# On the elastic constant C13 and transverse speed of sound of crystals of three elements

The following table gives calculated values of the elastic constant C13 and transverse speed of sound for 8 crystals of three elements. All calculations were carried out with MACE-MPA-0 in MACE.

\begin{tabular}{lrrr}
\hline
crystal & structure & C13 (GPa) & transverse speed of sound (km/s) \\
\hline
TaNb3C4 & R-3m & 244.91 & 4.493 \\
ZrSiO & P4/nmm & 113.78 & 4.453 \\
ScNbO2 & R-3m & 216.87 & 3.921 \\
Li6CdO4 & P4\_2/nmc & 38.89 & 3.611 \\
Fe2Co2Pt & R3m & 104.48 & 2.482 \\
Ni4Te3Se & P-6m2 & 68.89 & 1.803 \\
MnSnSe3 & R3 & 13.99 & 1.728 \\
InAgSn2 & P-6m2 & 35.02 & 1.050 \\
\hline
\end{tabular}

The highest elastic constant C13 in the table was that of TaNb3C4, 244.91 GPa, and the lowest was that of MnSnSe3, 13.99 GPa. As a tendency, the transverse speed of sound increased along with the elastic constant C13 across the table. This did not hold for ScNbO2 and ZrSiO. The elastic constant C13 of ScNbO2 was higher (216.87 GPa against 113.78 GPa), while its transverse speed of sound was lower (3.921 km/s against 4.453 km/s).